Band gaps of crystals that contain tellurium from calculation

The following table reports calculated band gaps for 8 crystals that contain tellurium, obtained with HSE06 in VASP. All calculations were performed on structures that had previously been relaxed with r2SCAN. The column for the mean atomic mass contains values derived from the chemical formulae, not from the calculations.

```
crystal        structure  mean atomic mass (u)  band gap (eV)
Hg3TeSe2           P-3m1                147.89            0.0
ZnHg2Te3            Imm2                141.56            0.5
NbTe4             P4/mcc                120.66            0.0
HgSnTeS             Pmm2                119.74            0.0
CdCu2GeTe4            P1                102.82            0.0
Zn4Te2SeS           P3m1                 78.47            1.5
Mg3HgTe2S2          P3m1                 74.10            1.3
Al4Cu4Te3SeS4         P1                 59.51            2.2
```

The mean atomic mass and the band gap are inversely correlated: where the mean atomic mass is higher, the band gap is usually smaller. Comparing ZnHg2Te3 and CdCu2GeTe4 shows a deviation from this behaviour, since ZnHg2Te3 combines a higher mean atomic mass (141.56 u against 102.82 u) with a band gap that is larger (0.5 eV against 0.0 eV). Separating the 4 crystals that contain sulfur from the rest gives mean values of the band gap of 1.2 eV and 0.1 eV, respectively.